This table gathers calculated mean nearest-neighbour distance and surface energy for 9 films that contain silicon. The calculations were done in VASP with PBEsol.

```
crystal           crystal structure    film  mean nearest-neighbour distance (Å)  surface energy (J/m²)
SrCaSi(001)                    Pnma   4.5 Å                                2.944                  0.543
SnGeSiC(11-20)                 P3m1   3.7 Å                                1.992                  0.851
SiC7(11-20)                    P3m1   5.3 Å                                1.435                  0.907
SiC(010)                         Cm   4.4 Å                                1.762                  1.193
LaNi2Si2(100)                I4/mmm   8.2 Å                                2.402                  1.606
Pt2Si(100)                   I4/mmm   5.9 Å                                2.417                  1.793
CoSi2(110)                 fluorite   5.6 Å                                2.277                  1.955
PtIrSi2(100)                 Pmn2_1   5.3 Å                                2.351                  2.134
ZrHfPdPtSi2(010)             Pmc2_1  22.6 Å                                2.548                  2.515
```

ZrHfPdPtSi2(010) has the highest surface energy here, 2.515 J/m², while SrCaSi(001) has the lowest surface energy, 0.543 J/m². For these crystals, the mean nearest-neighbour distance and the surface energy seem to vary independently of each other. The 3 crystals that contain platinum have a mean surface energy of 2.147 J/m², the others one of 1.176 J/m².